Here the calculated mean nearest-neighbour distance and density are shown for 12 crystals that contain indium. The values come from PBE calculations carried out in VASP 6.6.1. Unlike the other columns, the mean atomic mass needs no calculation, since it is fixed by the formula alone.

\begin{tabular}{lrrrr}
\hline
crystal & structure & mean nearest-neighbour distance (Å) & density (g/cm³) & mean atomic mass (u) \\
\hline
Al2GaIn2N5 & R3m & 1.97 & 5.426 & 42.34 \\
Y2AlInN4 & Cm & 2.18 & 5.919 & 46.96 \\
Ga2In3AsN6 & P3m1 & 2.04 & 6.163 & 53.57 \\
Al2In3As4P & Cm & 2.50 & 4.598 & 72.91 \\
Sc2GaInSe6 & R3 & 2.66 & 5.033 & 74.83 \\
AlIn2As3 & I-4m2 & 2.59 & 4.863 & 80.23 \\
In5As2P3 & I-4m2 & 2.61 & 4.900 & 81.69 \\
GaInAs2 & C2 & 2.54 & 5.225 & 83.60 \\
CeIn2As2 & P-3m1 & 2.87 & 6.419 & 103.92 \\
AlGaIn3Sb5 & Cm & 2.77 & 5.147 & 105.00 \\
InSb & I-4m2 & 3.07 & 6.941 & 118.29 \\
AlInBi2 & R3m & 2.83 & 6.341 & 139.94 \\
\hline
\end{tabular}

As a general tendency, the mean nearest-neighbour distance and the mean atomic mass rise together: crystals whose mean nearest-neighbour distance is larger usually have a higher mean atomic mass. One exception is Sc2GaInSe6 compared with GaInAs2: its mean nearest-neighbour distance is larger, 2.66 Å against 2.54 Å, but its mean atomic mass of 74.83 u is lower than the 83.60 u of GaInAs2. Of the crystals in the table, InSb has the largest mean nearest-neighbour distance, at 3.07 Å, and Al2GaIn2N5 has the smallest, at 1.97 Å.

PBE usually gives volumes slightly larger than measured, and so densities slightly too low. Whether each of these crystals can be made is not something these calculations show, and some exist only on paper.